# Crystals of space group P-3m1: minimum direct gap and volume per atom

This screening covers 12 crystals of space group P-3m1. For each crystal, the minimum direct gap and volume per atom were computed at the rev-vdW-DF2 level using VASP.

| crystal | minimum direct gap (eV) | volume per atom (Å³) |
|---|---|---|
| Sc2GeSb2Te7 | 0.5 | 30.5 |
| Lu2Ge2Te5 | 0.9 | 30.1 |
| GaInSe2 | 0.3 | 27.4 |
| Ge2Bi2Se5 | 0.3 | 26.1 |
| Sb2S3 | 0.4 | 24.8 |
| ZrSn2S6 | 1.4 | 22.8 |
| Al2SeS2 | 0.4 | 22.4 |
| BTe | 2.4 | 21.0 |
| WMoSe4 | 1.3 | 20.5 |
| BeS | 4.7 | 15.7 |
| WMoO4 | 1.2 | 11.5 |
| Mg2H2O3 | 3.9 | 8.6 |

In this table, the minimum direct gap mostly falls as the volume per atom rises. A few crystals may depart from this. Compare Sc2GeSb2Te7 with Ge2Bi2Se5. The volume per atom is 30.5 Å³ for Sc2GeSb2Te7 and 26.1 Å³ for Ge2Bi2Se5. The minimum direct gap, however, is 0.5 eV for Sc2GeSb2Te7 and 0.3 eV for Ge2Bi2Se5, so that of Sc2GeSb2Te7 is larger. BTe and WMoO4 form another exception. The volume per atom of BTe (21.0 Å³) is larger than that of WMoO4 (11.5 Å³). The minimum direct gap of BTe (2.4 eV) is, however, larger than that of WMoO4 (1.2 eV).